### Computed band gap and effective hole mass for crystals of three elements

This table gives calculated band gap and effective hole mass for 7 crystals of three elements. The calculations used SCAN and were run in VASP 6.6.1. The crystal structures were relaxed beforehand with PBEsol. Mean atomic masses were taken from the formulas rather than calculated.

| crystal | structure | band gap (eV) | mean atomic mass (u) | hole mass (mₑ) |
|---|---|---|---|---|
| ZrSiO4 | I4_1/a | 4.8 | 31 | 1.509 |
| YBO3 | cubic perovskite | 3.4 | 30 | 0.716 |
| YNbO4 | P-4m2 | 2.1 | 41 | 1.387 |
| Cs3RbH4 | Pm-3m | 2.1 | 61 | 0.664 |
| Al4InSb5 | Cm | 1.2 | 83 | 0.167 |
| ZrHf3S8 | Amm2 | 1.0 | 74 | 0.396 |
| Ag3ClF2 | I4/mmm | 0.3 | 66 | 0.639 |

Crystals with a larger effective hole mass tend to have a lower mean atomic mass. ZrSiO4 and YBO3 run the other way. The effective hole mass of ZrSiO4, at 1.509 mₑ, is larger than the 0.716 mₑ of YBO3, yet the mean atomic mass of ZrSiO4 is higher, at 31 u against 30 u. The mean effective hole mass is 1.204 mₑ among the 3 crystals that contain oxygen and 0.467 mₑ among the others.